The table below lists the density of states near the Fermi level, maximum atomic spin moment and defect formation energy of 6 point defects in crystals that contain cobalt, all calculated with LDA in GPAW.

```
crystal    crystal structure                               defect  DOS within 0.4 eV of the Fermi level (states/eV per atom)  max. spin moment of an atom (μB)  defect formation energy (eV)
CrCo2Si              Heusler         Co vacancy, cell of 31 atoms                                                       0.84                             1.902                           0.7
CoNiCu                  P3m1  Co-on-Cu antisite, cell of 27 atoms                                                       1.10                             1.540                           0.2
Ti4Co7Ge6              Im-3m  Co-on-Ti antisite, cell of 34 atoms                                                       0.69                             0.805                           2.3
MnCo2Si              Heusler         Mn vacancy, cell of 31 atoms                                                       0.52                             2.687                           0.7
Al2CoCu               P4/mmm  Co-on-Al antisite, cell of 32 atoms                                                       0.52                             0.898                           1.3
CoIrRu                  P3m1         Ru vacancy, cell of 26 atoms                                                       1.30                             1.063                           2.3
```

As far as this table goes, the density of states near the Fermi level doesn't follow the defect formation energy in any consistent way. Defect energies are for neutral defects, with atoms exchanged with the pure elements.